# Calculated defect formation energy, outward shift of the neighbours and density of states near the Fermi level of molybdenum vacancies

We ran PBE+D3(BJ) calculations in the unnamed code on 12 molybdenum vacancies and collected their defect formation energy, outward shift of the neighbours and density of states near the Fermi level in the table below.

| crystal | crystal structure | defect | defect formation energy (eV) | mean outward shift of neighbours (Å) | DOS within 0.4 eV of the Fermi level (states/eV per atom) |
|---|---|---|---|---|---|
| WMo3Te7S | Pm | Mo vacancy (site 2 of 3), cell of 47 atoms | 2.314 | -0.06 | 0.387 |
| TaMoSe4 | P-6m2 | Mo vacancy, cell of 23 atoms | 5.064 | -0.05 | 0.681 |
| ReMo3S8 | Imm2 | Mo vacancy (site 1 of 2), cell of 23 atoms | 6.271 | -0.03 | 0.459 |
| MoTe2 | P2_1/m | Mo vacancy (site 1 of 2), cell of 23 atoms | 2.171 | 0.01 | 0.470 |
| WMoTe4 | P2_1/m | Mo vacancy, cell of 23 atoms | 2.203 | 0.01 | 0.439 |
| NbMoS4 | P-6m2 | Mo vacancy, −1.2% biaxial strain in the (0001) plane, cell of 23 atoms | 6.902 | 0.02 | 0.700 |
| NbMoSe2S2 | P3m1 | Mo vacancy, cell of 23 atoms | 5.459 | 0.03 | 0.577 |
| W2Mo2Te7Se | Pm | Mo vacancy (next to 6 Te and 2 W), cell of 23 atoms | 2.280 | 0.03 | 0.451 |
| VWMo2S8 | Cm | Mo vacancy (site 1 of 2), cell of 23 atoms | 5.728 | 0.03 | 0.302 |
| TiTaMo2S8 | Pmm2 | Mo vacancy (site 2 of 2), cell of 23 atoms | 5.537 | 0.06 | 0.536 |
| TaWMo2S8 | Imm2 | Mo vacancy, cell of 23 atoms | 6.392 | 0.06 | 0.391 |
| NbWMo2S8 | Imm2 | Mo vacancy, cell of 23 atoms | 6.392 | 0.06 | 0.404 |

As far as this table goes, the density of states near the Fermi level and the outward shift of the neighbours are not related in any obvious way. If we take only the 6 crystals that contain tungsten, the density of states near the Fermi level averages 0.396 states/eV per atom. Over the remaining crystals it averages 0.571 states/eV per atom.

The defect energies refer to neutral defects, with atoms exchanged with the pure elements.